## Mean nearest-neighbour distance, work function and surface energy in a set of films with (001) faces that contain germanium

We calculated the mean nearest-neighbour distance, work function and surface energy of 7 films with (001) faces that contain germanium with LDA in GPAW 26.7.0, and the table collects the results.

| crystal | crystal structure | film | mean nearest-neighbour distance (Å) | work function (eV) | surface energy (J/m²) |
|---|---|---|---|---|---|
| Co2SiGe(001) | P2_1 | 8.9 Å | 2.26 | 4.835 | 2.4 |
| WSiGe(001) | Cmcm | 11.5 Å | 2.54 | 4.610 | 2.3 |
| W3Si4Ge2(001) | C2/m | 13.7 Å | 2.54 | 4.590 | 2.3 |
| TiSiGe(001) | C2/c | 10.7 Å | 2.53 | 4.124 | 2.0 |
| RuGe(001) | P2_13 | 4.8 Å | 2.37 | 4.902 | 1.6 |
| HfGe2(001) | Cmcm | 7.4 Å | 2.60 | 4.446 | 1.5 |
| PtGe(001) | Pnma | 6.0 Å | 2.48 | 4.872 | 1.4 |

A larger mean nearest-neighbour distance tends to go with a smaller work function in this table. WSiGe(001) and TiSiGe(001) go against this tendency: WSiGe(001) has the larger mean nearest-neighbour distance (2.54 Å against 2.53 Å), yet its work function, 4.610 eV, is larger than that of TiSiGe(001), 4.124 eV. The mean nearest-neighbour distance ranges from 2.26 Å for Co2SiGe(001) to 2.60 Å for HfGe2(001).